Table of point defects in crystals that contain selenium with maximum gap near the Fermi level, defect formation energy, maximum shift of a host atom and outward shift of the neighbours

The table below lists the maximum gap near the Fermi level, defect formation energy, maximum shift of a host atom and outward shift of the neighbours of 10 point defects in crystals that contain selenium, all calculated with PBE+D3(BJ) in the unnamed code.

```
crystal,crystal structure,defect,max. gap near the Fermi level (eV),defect formation energy (eV),max. shift of a host atom (Å),mean outward shift of neighbours (Å)
W2SeS3,P3m1,"S vacancy (site 1 of 3), cell of 23 atoms",0.578,3.6,0.06,0.0
Bi4Te3Se3,Pm,"Se vacancy (site 6 of 6), cell of 39 atoms",0.284,1.7,0.32,-0.1
Sb2Se3,Pnma,"Sb vacancy (6-fold site), cell of 39 atoms",0.801,2.7,0.28,-0.1
GaIn3Se4,P3m1,"Ga-on-In antisite (site 3 of 3), cell of 32 atoms",0.323,-0.1,0.18,-0.1
SiSe2,Ibam,"Si vacancy, cell of 35 atoms",1.248,2.4,0.75,-0.4
Ga8Se5S3,P3m1,"Se vacancy (site 5 of 5), cell of 47 atoms",0.491,2.6,0.38,-0.4
W4Se5S3,Cm,"S vacancy (site 1 of 3), cell of 23 atoms",0.599,3.6,0.11,-0.1
TiSn2Se3S3,P3m1,"Se-on-S antisite (site 2 of 3), cell of 36 atoms",0.214,0.3,0.06,0.0
GaInSeS,P3m1,"In vacancy (next to 1 Ga and 3 S), cell of 31 atoms",0.538,3.3,0.66,0.0
WSeS,C2/m,"S-on-Se antisite (site 1 of 2), cell of 24 atoms",0.891,-0.6,0.03,0.0
```

For these crystals, knowing the defect formation energy doesn't tell you much about the maximum shift of a host atom.

The defect energies are for neutral defects, with atoms taken from or given to the pure elements.